### Calculated volume per atom and formation energy across crystals that contain tantalum

Listed below are 16 crystals that contain tantalum with their volume per atom and formation energy, all calculated with PET-OMAD-S in UPET.

```
crystal      structure  volume per atom (Å³)  formation energy (eV/atom)
TaNbAs2             Pm                19.602                       −0.01
Ta3NbV2N6           P3                10.623                       −1.25
TaMoCN          P4/mmm                10.417                       −0.49
Zr3Ta2Nb2N7        R3m                11.012                       −1.50
Ta4C3              R3m                12.082                       −0.64
TaVN2             Pmm2                 9.579                       −1.33
TaAl2W          P4/mmm                15.717                       −0.05
TaNb            P4/nmm                17.602                        0.00
TaN              P-62m                11.246                       −1.33
HfTi2TaSi4          Pm                15.128                       −0.79
TaWMo2Si8        I-4m2                13.576                       −0.53
ZrTaSi2           Pmmn                16.629                       −0.48
HfTaN2           P-6m2                10.853                       −1.61
ScTaGa2           Pmm2                17.694                       −0.25
ScTaPb2S6         Pmma                22.149                       −0.97
TaRu         CsCl type                15.463                       −0.30
```

ScTaPb2S6 has the largest volume per atom in the table, at 22.149 Å³, and TaVN2 the smallest, at 9.579 Å³. In general, a higher formation energy goes with a larger volume per atom in this table. Consider TaRu and ScTaPb2S6. Although the formation energy of TaRu is higher (−0.30 eV/atom against −0.97 eV/atom), its volume per atom is smaller: 15.463 Å³ against 22.149 Å³. Averaged over the 6 crystals that contain nitrogen, the volume per atom is 10.622 Å³. For the rest, it is 16.564 Å³.

Calculations like these say nothing about whether all the crystals can be made. Some of them exist only on paper.